## Table of mean nearest-neighbour distance and formation energy for crystals that contain iodine

For 12 crystals that contain iodine, mean nearest-neighbour distance and formation energy were calculated with PET-OMat-S in UPET and are given in the table.

| crystal | structure | mean nearest-neighbour distance (Å) | formation energy (eV/atom) |
|---|---|---|---|
| Li2PdI6 | I4/mmm | 2.96 | -0.5307 |
| Cs2ScAuI6 | P4/mmm | 3.11 | -1.2046 |
| Pr2Co2I | P6_3/mmc | 2.81 | -0.6088 |
| NaGeI3 | R3m | 2.85 | -0.7357 |
| NaGeI3 | cubic perovskite | 3.21 | -0.6564 |
| ZnTl2I4 | P2_1 | 2.89 | -0.7774 |
| V2Se8I | I422 | 2.49 | -0.4361 |
| CsMgI3 | P6_3/mmc | 3.20 | -1.4036 |
| Cs2SnPbI6 | P4/m | 3.35 | -1.1187 |
| Cs2LiSbI6 | Fm-3m | 3.28 | -1.1331 |
| AgHgSI | Pmma | 2.59 | -0.2643 |
| TlGeI3 | R3m | 2.91 | -0.5565 |

At the top of the range in formation energy stood AgHgSI with -0.2643 eV/atom, and at the bottom CsMgI3 with -1.4036 eV/atom. In most pairs of crystals, the one with the higher formation energy had the smaller mean nearest-neighbour distance.

Against this tendency, Li2PdI6 had a higher formation energy than NaGeI3 (R3m) (-0.5307 eV/atom and -0.7357 eV/atom) but a larger mean nearest-neighbour distance (2.96 Å and 2.85 Å). Crystals that contain caesium, 4 in all, averaged -1.2150 eV/atom in formation energy, against -0.5707 eV/atom for the remaining ones.